Computed lattice parameter a and density of states near the Fermi level of crystals of space group P-6m2 that contain oxygen

The table below lists the lattice parameter a and density of states near the Fermi level of 7 crystals of space group P-6m2 that contain oxygen, calculated with optB88-vdW in SIESTA 5.4.2. The mean atomic mass column does not come from the calculations but from the chemical formula.

```
crystal,a (Å),DOS within 0.2 eV of the Fermi level (states/eV per atom),mean atomic mass (u)
Ni2SeSO,3.29,0.786,48.88
Ga2SeSO,3.47,0.141,53.30
Co2SeSO,3.23,0.902,48.98
Ga2NiSnO6,3.42,0.127,41.28
In2NiSnO6,3.57,0.138,50.30
Ti2SeSO,3.40,0.709,44.55
Nb4P2O,3.52,0.487,64.22
```

Of all the crystals here, In2NiSnO6 has the largest lattice parameter a (3.57 Å), while Co2SeSO has the smallest (3.23 Å). Crystals with a larger lattice parameter a mostly have a lower density of states near the Fermi level. Compare Nb4P2O and Ga2NiSnO6: the lattice parameter a is larger for Nb4P2O (3.52 Å, against 3.42 Å), but the density of states near the Fermi level is higher (0.487 states/eV per atom, against 0.127 states/eV per atom). Taking the 4 crystals that contain sulfur on their own, their lattice parameter a averages 3.35 Å, against 3.50 Å for the rest.